Listed are 10 crystals of three elements with their degree of spin polarisation near the Fermi level and net spin moment per atom, all computed at the rev-vdW-DF2 level in VASP. Before these calculations, each structure was relaxed with PBEsol.

| crystal | structure | degree of spin polarisation (%) | net moment per atom (μB) |
|---|---|---|---|
| MgFeO3 | R-3 | 100.00 | 0.4 |
| Co5CuSn2 | Pmm2 | 64.34 | 0.6 |
| In2Co2Au | P3m1 | 49.07 | 0.2 |
| VPtTe4 | P2/m | 46.33 | 0.3 |
| Cr3MoAs4 | P2/m | 25.79 | 0.9 |
| Co5Si3Ge2 | P4/mmm | 24.73 | 0.3 |
| SrMn2P2 | P-3m1 | 13.50 | 0.7 |
| Al5Co2Pt3 | Cmmm | 13.29 | 0.1 |
| CoRuSi2 | P2_1 | 10.58 | 0.2 |
| Cr3RuAs4 | P2/m | 7.28 | 0.9 |

No clear link between degree of spin polarisation near the Fermi level and net spin moment per atom appears here. With almost equal degree of spin polarisation near the Fermi level, 13.50 % for SrMn2P2 and 13.29 % for Al5Co2Pt3, the two differ clearly in net spin moment per atom: 0.7 μB against 0.1 μB. Of the crystals, 5 contain cobalt. Their mean net spin moment per atom is 0.3 μB, against 0.6 μB for the rest.